Calculated with PBE0 in the unnamed plane-wave code, the ionisation energy, electron affinity and band gap of 8 films that contain oxygen are collected in the table below. The crystal structures were relaxed beforehand with r2SCAN.

| crystal | crystal structure | film | ionisation energy (eV) | electron affinity (eV) | band gap (eV) |
|---|---|---|---|---|---|
| Sr2GaSbO6(100) | I4/m | 11.0 Å | 7.4 | 4.09 | 3.32 |
| YPO4(110) | I4_1/amd | 12.2 Å | 8.9 | 1.68 | 7.23 |
| ZrSO(100) | P4/nmm | 10.7 Å | 6.9 | 3.78 | 3.11 |
| SrBiClO2(100) | Cmcm | 11.4 Å | 7.2 | 3.63 | 3.58 |
| NbAlO4(010) | Pbcn | 5.6 Å | 8.9 | 2.69 | 6.24 |
| CdSnO3(11-20) | R-3 | 11.0 Å | 8.2 | 4.87 | 3.30 |
| KSbO3(10-11) | R-3 | 18.2 Å | 6.3 | 1.26 | 5.04 |
| Zn2SiO4(010) | Pbam | 4.7 Å | 6.4 | 2.32 | 4.07 |

At 4.87 eV, the electron affinity of CdSnO3(11-20) is the largest in the set, and at 1.26 eV, that of KSbO3(10-11) is the smallest. Crystals with a larger electron affinity mostly have a smaller band gap. Compare Sr2GaSbO6(100) with ZrSO(100): the electron affinity is 4.09 eV against 3.78 eV, while the band gap is 3.32 eV against 3.11 eV, so Sr2GaSbO6(100) has the larger band gap despite the larger electron affinity.